# Table of formation energy, volume per atom and density for crystals that contain selenium

The formation energy, volume per atom and density given here for 9 crystals that contain selenium came from PET-OMat-S calculations run in UPET. The mean atomic mass was worked out from the formula and was not part of the computed results.

```
crystal               formation energy (eV/atom)  volume per atom (Å³)  density (g/cm³)  mean atomic mass (u)
K3BaSe2I (P4/mmm)                         -1.358                44.309              2.9                    77
ZrSnSe2S2 (Cmmm)                          -0.762                25.633              4.7                    72
Ga4Ag4TeSeS6 (P1)                         -0.465                23.607              4.9                    69
CdAg2SnTe2Se2 (Ama2)                      -0.229                32.182              5.5                   108
Sb2Te2Se (Pm)                             -0.179                33.580              5.7                   116
Fe5CoSe6 (P-3m1)                          -0.079                16.436              6.8                    68
Hg5Te3Se2 (Imm2)                          -0.170                34.412              7.4                   154
PdSe (P4_2/m)                             -0.333                20.485              7.5                    93
MgHg3Te3Se (P4/mmm)                       -0.205                27.546              8.2                   136
```

The density was highest for MgHg3Te3Se and lowest for K3BaSe2I, with values of 8.2 g/cm³ and 2.9 g/cm³. In most pairs of crystals, the one with the higher density also had the higher formation energy. PdSe and Sb2Te2Se did not fit this. The density of PdSe was higher (7.5 g/cm³ against 5.7 g/cm³), but its formation energy, -0.333 eV/atom, was lower than the -0.179 eV/atom of Sb2Te2Se. Likewise, MgHg3Te3Se had a higher density than Fe5CoSe6, 8.2 g/cm³ compared with 6.8 g/cm³. Its formation energy, at -0.205 eV/atom, was nevertheless lower than the -0.079 eV/atom recorded for Fe5CoSe6.